Calculations with PET-OMAD-S, performed in UPET, yield the Debye temperature and maximum zone-centre phonon frequency without LO shift of the 11 crystals of space group Cm listed below. Unlike the other columns, the mean atomic mass is obtained from the formula and not from calculation.

| crystal | elastic Debye temperature (K) | max. phonon at Γ, no LO shift (cm⁻¹) | mean atomic mass (u) |
|---|---|---|---|
| HfTiC2 | 611 | 700 | 62.6 |
| TaNbCN | 569 | 597 | 75.0 |
| Al6SbAs3P2 | 378 | 418 | 47.5 |
| Y2GaN3 | 368 | 657 | 48.3 |
| Ga4InAs2P3 | 329 | 360 | 63.6 |
| Al8In2Sb5P5 | 308 | 417 | 60.5 |
| Ge2SnS3 | 259 | 231 | 60.0 |
| Ga2In3As5 | 254 | 244 | 85.9 |
| GaIn4As5 | 239 | 238 | 90.4 |
| Li2HgSnSe3S | 181 | 385 | 75.3 |
| MgCd6Te6Se | 160 | 255 | 110.2 |

With respect to the maximum zone-centre phonon frequency without LO shift, the extremes are HfTiC2 at 700 cm⁻¹ and Ge2SnS3 at 231 cm⁻¹. Crystals with a higher maximum zone-centre phonon frequency without LO shift tend to have a higher Debye temperature as well. The tendency does not hold for Li2HgSnSe3S and Ge2SnS3. With a maximum zone-centre phonon frequency without LO shift of 385 cm⁻¹, Li2HgSnSe3S exceeds Ge2SnS3 (231 cm⁻¹), but the Debye temperature of Li2HgSnSe3S, 181 K, is lower than that of Ge2SnS3, 259 K. The 4 crystals that contain indium have a mean maximum zone-centre phonon frequency without LO shift of 315 cm⁻¹. For the remaining crystals the mean is 463 cm⁻¹.